Here we have 11 point defects in crystals that contain indium. For each one, the change in volume per atom and distance to the site's neighbours were calculated with SevenNet-0 in SevenNet.

| crystal | crystal structure | defect | change in volume (%) | mean distance to neighbours (Å) |
|---|---|---|---|---|
| Sc2AlInN4 | C2/m | Zn-doped, cell of 32 atoms | 1.44 | 2.289 |
| GaIn4Te5 | R-3m | 20% Br | 3.30 | 3.254 |
| InN | zinc blende | Si-doped, cell of 32 atoms | -3.56 | 1.802 |
| ScAlIn2O6 | R3 | Y-doped, cell of 40 atoms | 3.83 | 2.245 |
| Ga3InN4 | P3m1 | 8.33% Mn | 0.37 | 2.025 |
| Ga3In2SbAs4 | R3m | 16.7% Cd | -0.02 | 2.647 |
| InAlSb2 | I-42d | Te-doped, cell of 32 atoms | 0.46 | 2.882 |
| Nb2InC | P6_3/mmc | 12.5% Cd | 0.10 | 3.143 |
| Al2InN3 | Cmc2_1 | S-doped, cell of 36 atoms | 3.47 | 2.259 |
| GaIn3Sb4 | P-43m | Sn-doped, cell of 32 atoms | 1.63 | 2.926 |
| InHg | R-3m | 12.5% Zn | -2.10 | 2.965 |

Y-doped ScAlIn2O6 has the largest change in volume per atom here, 3.83 %. Si-doped InN has the smallest, -3.56 %. Now compare the distance to the site's neighbours with the change in volume per atom. In this table there is no clear relation between them. Now split the table. 4 crystals contain aluminium. Their mean change in volume per atom is 2.30 %. The others average -0.04 %.